For 9 crystals that contain strontium, the maximum zone-centre phonon frequency without LO shift and minimum optical phonon frequency were calculated with SevenNet-l3i5+D3(BJ) using SevenNet, and the results are collected in the table below. Note the mean atomic mass column: it comes straight from the formula rather than from the calculations.

| crystal | structure | max. phonon at Γ, no LO shift (cm⁻¹) | mean atomic mass (u) | min. optical phonon at Γ (cm⁻¹) |
|---|---|---|---|---|
| SrCaZr2O6 | P4/mmm | 838.5 | 40.6 | −200.74 |
| SrCaSn2O6 | P4/mmm | 786.7 | 46.1 | −206.93 |
| Sr2ScNbO6 | P4/mmm | 777.4 | 40.9 | −158.98 |
| SrZrAl2O6 | R32 | 772.5 | 32.9 | −212.04 |
| BaSrZr2O6 | Amm2 | 745.7 | 50.3 | −32.65 |
| BaSrZr2O6 | Pmm2 | 743.7 | 50.3 | 47.57 |
| Sr2ScBiO6 | P4/mmm | 658.1 | 52.5 | −74.01 |
| SrZn3O4 | R-3m | 509.1 | 43.5 | 75.61 |
| Sr2I3Br | P3m1 | 135.2 | 106.0 | 18.36 |

At the top of the range for maximum zone-centre phonon frequency without LO shift is SrCaZr2O6, with 838.5 cm⁻¹. At the bottom is Sr2I3Br, with 135.2 cm⁻¹. As the maximum zone-centre phonon frequency without LO shift becomes higher, the minimum optical phonon frequency mostly becomes lower, with some exceptions. SrCaZr2O6 and SrZrAl2O6 go against this tendency. The maximum zone-centre phonon frequency without LO shift is higher for SrCaZr2O6 (838.5 cm⁻¹) than for SrZrAl2O6 (772.5 cm⁻¹), whereas the minimum optical phonon frequency of SrCaZr2O6, −200.74 cm⁻¹, is higher than that of SrZrAl2O6, −212.04 cm⁻¹. The 4 crystals that contain zirconium have a mean maximum zone-centre phonon frequency without LO shift of 775.1 cm⁻¹, compared with 573.3 cm⁻¹ for the others.

When reading the phonon frequencies, treat any negative value as an imaginary frequency. Such a frequency indicates that this form of the structure is not stable.